We calculated the lattice parameter a and band gap of 6 crystals of space group P4mm that contain selenium with TPSS, using VASP 6.6.1, and the results are listed below. A calculated crystal is not always one that can be made. Some of the crystals here exist only on paper, and calculations like these cannot settle the question.

```
crystal       a (Å)  band gap (eV)
InAuTeSe     4.1223            0.0
AlAuTeSe     3.9664            0.0
GaAuTeSe     4.0057            0.0
Sr2Au2SeSF2  4.1128            0.4
Sr2Cu2SeSF2  4.0011            1.5
Sr2Li2SeSF2  4.0615            3.4
```

Sorting by lattice parameter a does not bring any clear order into band gap for this set. Replacing one element by the next heavier member of its group raises the lattice parameter a at each step: AlAuTeSe 3.9664 Å, GaAuTeSe 4.0057 Å, InAuTeSe 4.1223 Å.